The table below lists the Debye temperature, elastic constant C33 and maximum zone-centre phonon frequency without LO shift of 16 crystals of space group P-3m1. All values were calculated with PET-OMAD-S in UPET.

```
crystal	elastic Debye temperature (K)	C33 (GPa)	max. phonon at Γ, no LO shift (cm⁻¹)
Nb2VC3	703.0	435	650.76
WMoN2	617.5	683	629.08
ScGaInN3	577.9	380	642.92
HfMoN2	543.7	594	540.32
TiTa5C6	522.5	447	701.80
YIn2N3	476.7	278	553.67
LaIn2N3	474.0	396	570.71
Zr2Nb4C3	377.2	286	613.01
SrGa2H2	360.9	60	1314.20
Ti4W5	219.5	263	255.06
Sr2CaTe3	218.6	57	200.89
GeSn2Te2Se	213.0	66	149.81
La3C2I	197.3	94	399.71
ZnPtGe2	151.0	211	248.43
KInBr2	126.2	29	128.29
CsAu3Se2	87.2	8	248.15
```

As a general tendency, the Debye temperature and the maximum zone-centre phonon frequency without LO shift rise together: crystals whose Debye temperature is higher usually have a higher maximum zone-centre phonon frequency without LO shift. This does not hold for HfMoN2 and SrGa2H2. Although HfMoN2 has the higher Debye temperature of the two (543.7 K against 360.9 K), its maximum zone-centre phonon frequency without LO shift is lower, at 540.32 cm⁻¹ against 1314.20 cm⁻¹.